**Table of ionisation energy, band gap and surface energy for films with (010) faces**

Listed below are the ionisation energy, band gap and surface energy of 11 films with (010) faces, each computed at the LDA level with GPAW 26.7.0.

```
crystal	crystal structure	film	ionisation energy (eV)	band gap (eV)	surface energy (J/m²)
HfTiO4(010)	Pc	9.8 Å	8.015	3.6	1.301
YTaO4(010)	P2/c	16.1 Å	7.904	4.1	0.959
KNO3(010)	Pnma	5.3 Å	6.234	3.4	0.314
MgZn2S3(010)	Cc	5.7 Å	6.011	2.5	0.717
Ta2O5(010)	Cmmm	19.3 Å	5.905	0.9	0.933
GaAlAs2(010)	Cm	11.9 Å	5.411	1.3	0.769
Mg4CdO5(010)	Immm	6.5 Å	5.285	2.3	0.965
ZnCd2Te2S(010)	Imm2	8.6 Å	5.278	0.9	0.406
AlIn3As4(010)	Cm	8.4 Å	5.217	1.1	0.681
Bi3SbTe4S2(010)	Cm	6.3 Å	5.117	0.6	0.517
HfO2(010)	P2_1/c	5.1 Å	4.102	1.9	2.973
```

A tendency was seen for the band gap to be larger in crystals with a higher ionisation energy. The trend was broken by Ta2O5(010) and HfO2(010): although the ionisation energy was higher for Ta2O5(010) (5.905 eV) than for HfO2(010) (4.102 eV), the band gap of Ta2O5(010) was smaller, at 0.9 eV against 1.9 eV.